Results for point defects in crystals that contain selenium: maximum gap near the Fermi level and maximum atomic spin moment

The table below lists the maximum gap near the Fermi level and maximum atomic spin moment of 9 point defects in crystals that contain selenium, calculated with mBJ in VASP 6.6.1. All structures were first relaxed with PBEsol and then used unchanged in the calculations.

```
crystal     crystal structure                                                                defect  max. gap near the Fermi level (eV)  max. spin moment of an atom (μB)
SrLi4Se2I2             P4/mmm                             I vacancy (4-fold site), cell of 35 atoms                                1.58                               0.0
In2CdSe4                P-42m     Na-doped, +1% biaxial strain in the (001) plane, cell of 28 atoms                                1.73                               0.1
K2Se                   I4/mmm  K vacancy, +1.5% biaxial strain in the (001) plane, cell of 23 atoms                                4.15                               0.2
Zn3HgSe2S2               Amm2                                                              12.5% Sb                                1.33                               0.3
Zn2TeSe                   R3m                                                              14.3% Bi                                1.31                               0.3
BeSe              zinc blende                                      H interstitial, cell of 55 atoms                                1.47                               0.3
Na3SbSe4                I-43m                                            As-doped, cell of 32 atoms                                0.69                               0.4
Zn4SeS3                  Pmm2                                            Bi-doped, cell of 32 atoms                                1.34                               0.5
VTl3Se4                 I-43m                                             I-doped, cell of 32 atoms                                1.04                               1.0
```

Sorting the table by maximum atomic spin moment shows the maximum gap near the Fermi level generally decreasing, with some exceptions. For the K vacancy in K2Se and the I vacancy in SrLi4Se2I2 the pattern is reversed: the K vacancy in K2Se has the larger maximum atomic spin moment (0.2 μB vs 0.0 μB) but the larger maximum gap near the Fermi level (4.15 eV vs 1.58 eV). At 4.15 eV, the maximum gap near the Fermi level of the K vacancy in K2Se is the largest in the set. At the other end, As-doped Na3SbSe4 has a maximum gap near the Fermi level of 0.69 eV.